**Formation energies of crystals that contain nickel from calculation**

Below are 6 crystals that contain nickel. Their formation energies come from PBEsol calculations carried out in GPAW. Unlike the other columns, the mean atomic mass comes directly from the formula, not from the calculations.

```
crystal,structure,formation energy (eV/atom),mean atomic mass (u)
Ni7Pd2Sn3,P3m1,-0.2131,81.7
NiPd6PtSi4Ge4,Cm,-0.5423,80.9
CoNiRu2Ge4,R-3m,-0.1101,76.3
NiCuSe2,P3m1,-0.1323,70.0
Ni3Si2Ge,P2_1/m,-0.4373,50.8
Li2GaNi3,R-3m,-0.1815,43.3
```

Of all entries, CoNiRu2Ge4 has the highest formation energy (-0.1101 eV/atom) and NiPd6PtSi4Ge4 has the lowest (-0.5423 eV/atom). Knowing the mean atomic mass of a crystal in this table says little about its formation energy. The mean atomic mass hardly separates Ni7Pd2Sn3 from NiPd6PtSi4Ge4 (81.7 u and 80.9 u), while the formation energy does: -0.2131 eV/atom for Ni7Pd2Sn3, -0.5423 eV/atom for NiPd6PtSi4Ge4.